Calculations with AM05 in Quantum ESPRESSO supplied the band gap and effective hole mass of the 13 crystals of four elements shown in the table. A relaxation with PBEsol preceded these calculations and supplied the crystal structures. These calculations do not show whether every crystal listed can actually be made. Some are known only on paper.

```
crystal     structure  band gap (eV)  hole mass (mₑ)
GaTlTeSe       P4/mbm           0.43           0.442
NaLiAs2Se4         Cm           0.54           0.444
ZrHfSe2O2        Pmm2           0.70           0.447
AlInAsP           R3m           0.76           0.156
CaZnCdSe3        P3m1           0.96           0.496
ZnBeCdSe3        P3m1           1.11           0.312
GaBSO2           Ima2           1.56           3.178
ZrTiPb2O6        P4mm           1.73           0.518
YAl2GaN4        P-42m           1.82           1.626
Al2GaInN4       P-42m           1.85           0.476
YAl2InO6          R32           2.29           0.747
ScAl2GaN4       P-42m           2.94           2.848
Mg2TiGeO6          R3           3.32           1.618
```

- Crystals with a larger band gap generally have a larger effective hole mass as well.
- Take YAl2InO6 and GaBSO2. The band gap of YAl2InO6 is larger, 2.29 eV against 1.56 eV, but its effective hole mass, 0.747 mₑ, is smaller than that of GaBSO2, 3.178 mₑ.
- ZnBeCdSe3 is a further exception when compared with ZrHfSe2O2. Its band gap is larger, 1.11 eV versus 0.70 eV, but its effective hole mass is smaller, 0.312 mₑ versus 0.447 mₑ.
- Among the crystals listed, GaBSO2 has the largest effective hole mass, at 3.178 mₑ, and AlInAsP the smallest effective hole mass, at 0.156 mₑ.
- Of the entries, 5 contain gallium. Their effective hole mass averages 1.714 mₑ, against 0.592 mₑ for the others.